### Films with (100) faces: electron affinity, ionisation energy and band gap

The following table collects calculated values of the electron affinity, ionisation energy and band gap for 9 films with (100) faces. Each value was obtained with r2SCAN+D4, as implemented in VASP. Before these calculations, all structures were relaxed with r2SCAN.

```
crystal,crystal structure,film,electron affinity (eV),ionisation energy (eV),band gap (eV)
KAgSb2S4(100),C2,17.1 Å,3.62,5.128,1.5
Ga3Sb2As(100),I-4m2,4.2 Å,4.01,5.011,1.0
LaCuSeO(100),P4/nmm,8.0 Å,1.88,3.635,1.8
NaBF4(100),Cmcm,6.8 Å,0.94,9.928,9.0
ZnCd2SeS2(100),I-4m2,8.1 Å,4.03,5.972,1.9
Al2InSb3(100),I-4m2,8.9 Å,3.98,4.966,1.0
MgSb2O6(100),P4_2/mnm,7.0 Å,6.19,8.555,2.4
Al5As3P2(100),I-4m2,7.9 Å,4.19,5.719,1.5
NaMgSb(100),P4/nmm,11.5 Å,3.02,4.354,1.3
```

Crystals with a larger band gap tend to have a higher ionisation energy as well. LaCuSeO(100) and Ga3Sb2As(100) run against this tendency. LaCuSeO(100) has the larger band gap (1.8 eV against 1.0 eV), yet its ionisation energy is lower (3.635 eV against 5.011 eV).